## Table of maximum zone-centre phonon frequency without LO shift, mean nearest-neighbour distance and minimum optical phonon frequency for crystals that contain gallium

Below are calculated maximum zone-centre phonon frequency without LO shift, mean nearest-neighbour distance and minimum optical phonon frequency for 6 crystals that contain gallium. Method: r2SCAN+SOC, program: the unnamed code. Mean atomic mass comes from the formula alone, not from the calculations.

```
crystal    structure  max. phonon at Γ, no LO shift (cm⁻¹)  mean nearest-neighbour distance (Å)  mean atomic mass (u)  min. optical phonon at Γ (cm⁻¹)
GaInBiAs         R3m                                 230.6                                 2.58                 117.1                            37.71
Ga4SbAsP2        R3m                                 366.4                                 2.41                  67.2                            45.70
Ga3In2Sb5         C2                                 211.9                                 2.70                 104.8                            59.07
Ga3In2As5         C2                                 257.3                                 2.49                  81.3                            73.31
Sc3GaN4         Cmmm                                 680.9                                 2.19                  32.6                            90.40
GaN         wurtzite                                 696.9                                 1.95                  41.9                           142.40
```

Read the table by maximum zone-centre phonon frequency without LO shift from top to bottom, and you get the order by mean nearest-neighbour distance from bottom to top. 3 of the crystals contain indium. Their maximum zone-centre phonon frequency without LO shift averages 233.3 cm⁻¹, while the others come to 581.4 cm⁻¹.